**Maximum zone-centre phonon frequency without LO shift, density and lattice parameter c of crystals of space group R32 that contain tin**

For 7 crystals of space group R32 that contain tin, the table gives maximum zone-centre phonon frequency without LO shift, density and lattice parameter c. The values come from r2SCAN calculations that I run in the unnamed plane-wave code. I include the mean atomic mass for comparison, but it comes straight from the formula, not from the calculations.

```
crystal  mean atomic mass (u)  max. phonon at Γ, no LO shift (cm⁻¹)  density (g/cm³)  c (Å)
Ni5Sn                      69                                279.99            9.621  12.60
Cu5Sn                      73                                232.39            9.196  12.94
Pd5Sn                     108                                201.80           11.522  13.88
ZnSnO3                     46                                674.46            6.779  14.22
CdSnO3                     56                                641.02            7.191  14.40
Ag5Sn                     110                                155.90            9.990  14.47
Au5Sn                     184                                132.62           16.611  14.52
```

ZnSnO3 has the highest maximum zone-centre phonon frequency without LO shift in the table, 674.46 cm⁻¹, and Au5Sn the lowest, 132.62 cm⁻¹. The maximum zone-centre phonon frequency without LO shift and the mean atomic mass rank the crystals in exactly opposite ways. With one element going down a group (Cu5Sn 232.39 cm⁻¹, Ag5Sn 155.90 cm⁻¹, Au5Sn 132.62 cm⁻¹), the maximum zone-centre phonon frequency without LO shift falls step by step.